**A table of density and formation energy for crystals of two elements**

The following table collects density and formation energy for 12 crystals of two elements. These are calculated values, obtained with PBEsol using the unnamed code.

```
crystal	density (g/cm³)	formation energy (eV/atom)
Al2O3 (Cmc2_1)	2.553	-2.965
Ta2O5 (Cmmm)	7.613	-2.877
ThN (rock salt)	12.149	-1.686
BaPb3 (R-3m)	9.707	-0.429
Al2Co (antifluorite)	4.259	-0.279
InAu (NiAs type)	11.823	-0.225
ThCd2 (P6/mmm)	10.393	-0.197
Cu2O (Fd-3m)	3.268	-0.153
Au5Sn (R32)	17.086	-0.064
Mg2Ge3 (C2/m)	4.660	-0.027
AlSb (Cmcm)	5.387	0.002
InSn (NiAs type)	6.849	0.074
```

The density ranges from 2.553 g/cm³ for Al2O3 to 17.086 g/cm³ for Au5Sn. Knowing the density of a crystal here tells us little about its formation energy. The mean density is 4.066 g/cm³ for the 3 crystals that contain aluminium, and 9.283 g/cm³ for those that do not.